### Table of product of resistivity and mean free path, formation energy and c-axis Drude plasma energy for crystals of space group I4/mmm

For 9 crystals of space group I4/mmm, I calculated the product of resistivity and mean free path, formation energy and c-axis Drude plasma energy with r2SCAN in the unnamed plane-wave code, and the results are in the table below.

```
crystal  resistivity × mean free path (×10⁻¹⁶ Ω m²)  formation energy (eV/atom)  c-axis Drude plasma energy (eV)
LaO2                                         11.677                     -2.5968                              8.5
YPd2Si2                                      11.334                     -0.9900                              6.9
YNi2Si2                                      10.390                     -0.8807                              5.9
TiTaGe                                       14.794                     -0.5204                              3.8
Ti2Pd                                        11.344                     -0.4666                              3.9
TaW2                                         10.196                     -0.1185                              6.1
W3Mo2                                         7.928                     -0.0026                              7.5
Ti2Ta3                                        5.206                      0.1118                              5.2
Cu2Ir                                         6.963                      0.1389                              3.7
```

Looking at product of resistivity and mean free path, TiTaGe comes out highest at 14.794 ×10⁻¹⁶ Ω m² and Ti2Ta3 lowest at 5.206 ×10⁻¹⁶ Ω m². Crystals with a larger product of resistivity and mean free path mostly have a lower formation energy, though not in every case. Against this, TiTaGe has a larger product of resistivity and mean free path than YPd2Si2 (14.794 ×10⁻¹⁶ Ω m² against 11.334 ×10⁻¹⁶ Ω m²), while its formation energy is higher: -0.5204 eV/atom against -0.9900 eV/atom. Ti2Pd and YNi2Si2 are another exception: Ti2Pd has the larger product of resistivity and mean free path (11.344 ×10⁻¹⁶ Ω m² against 10.390 ×10⁻¹⁶ Ω m²), yet its formation energy is higher than that of YNi2Si2 (-0.4666 eV/atom against -0.8807 eV/atom).